### Crystals that contain zinc: band gap, density and volume per atom

Below you will find 16 crystals that contain zinc. Their band gap, density and volume per atom were computed with r2SCAN+D4 in VASP 6.6.1. The mean atomic mass in the table is not a calculated result. It follows directly from the formula.

```
crystal	structure	mean atomic mass (u)	band gap (eV)	density (g/cm³)	volume per atom (Å³)
MgZnO2	R-3m	30.4	3.416	5.36	9.43
MgZnO2	C2/m	30.4	2.831	5.36	9.43
ZnS	zinc blende	48.7	2.765	4.18	19.35
ZnCdI2Br2	Pmm2	98.6	2.469	4.71	34.72
Zn2GaIn3O8	R-3m	48.1	2.067	6.60	12.09
ZnSe	zinc blende	72.2	1.925	5.34	22.45
MgZn3Te4	P3m1	91.4	1.897	5.15	29.47
ZnTe	zinc blende	96.5	1.862	5.68	28.19
ZnCdSeS	R3m	72.2	1.669	5.04	23.78
ZnCdTe2	P3m1	108.2	1.260	5.70	31.51
ZnHgS2	P-4m2	82.5	0.939	6.14	22.33
Zn2IN	P3m1	67.9	0.573	5.75	19.60
MgZnSi	half-Heusler	39.3	0.000	3.56	18.29
ZnAu	CsCl type	131.2	0.000	14.09	15.46
ZnSCl	P2_1/m	44.3	0.000	3.92	18.78
ZnCdO2	P4/mmm	52.4	0.000	7.52	11.59
```

If you compare pairs of crystals, the one with the larger volume per atom mostly also has the higher mean atomic mass. Not every pair follows this. For ZnCdSeS the volume per atom is 23.78 Å³ and the mean atomic mass is 72.2 u. For ZnAu they are 15.46 Å³ and 131.2 u. So the larger volume per atom here comes with the lower mean atomic mass. Taking only the 4 crystals that contain oxygen, the mean volume per atom comes to 10.63 Å³. The rest of the table gives 23.66 Å³. Here is a clean group trend in volume per atom, increasing at every step: ZnS 19.35 Å³, ZnSe 22.45 Å³, ZnTe 28.19 Å³. Keep in mind that not every crystal listed here has necessarily been made. Some are known only from calculations, and these calculations cannot show whether they can be made.